# The volume per atom, minimum optical phonon frequency and maximum zone-centre phonon frequency without LO shift of crystals of space group P2/m

The table lists the volume per atom, minimum optical phonon frequency and maximum zone-centre phonon frequency without LO shift of 11 crystals of space group P2/m. All values were calculated with MACE-MPA-0+D3(BJ) in MACE.

| crystal | volume per atom (Å³) | min. optical phonon at Γ (cm⁻¹) | max. phonon at Γ, no LO shift (cm⁻¹) |
|---|---|---|---|
| MgZnH4O4 | 8.10 | 83.34 | 3736 |
| HfGeSn2O8 | 11.71 | 92.78 | 752 |
| BaSrNb4O12 | 15.32 | −96.66 | 735 |
| BaSrAs4O12 | 13.27 | 65.57 | 726 |
| Cu7AuO4 | 13.20 | 43.39 | 626 |
| ZrHf2SnS8 | 22.00 | 25.69 | 331 |
| MgZnCl4 | 21.88 | 86.33 | 315 |
| MgZnBr4 | 25.43 | 65.39 | 280 |
| MgZnI4 | 32.50 | 43.43 | 243 |
| Sb4Te4SeS | 29.49 | 49.68 | 193 |
| GaCuI4 | 30.30 | 21.35 | 176 |

Crystals with a higher maximum zone-centre phonon frequency without LO shift mostly have a smaller volume per atom. This is a tendency, not a strict rule. BaSrNb4O12 and Cu7AuO4 do not fit the tendency. BaSrNb4O12 has a higher maximum zone-centre phonon frequency without LO shift (735 cm⁻¹, against 626 cm⁻¹ for Cu7AuO4). Its volume per atom is larger all the same (15.32 Å³, against 13.20 Å³). The volume per atom is largest for MgZnI4 (32.50 Å³). It is smallest for MgZnH4O4 (8.10 Å³). Among the crystals that contain oxygen, 5 in all, the mean volume per atom is 12.32 Å³. Among the remaining ones it is 26.93 Å³. In the phonon table, a negative frequency stands for an imaginary one. An imaginary frequency means that the structure is not stable in this form.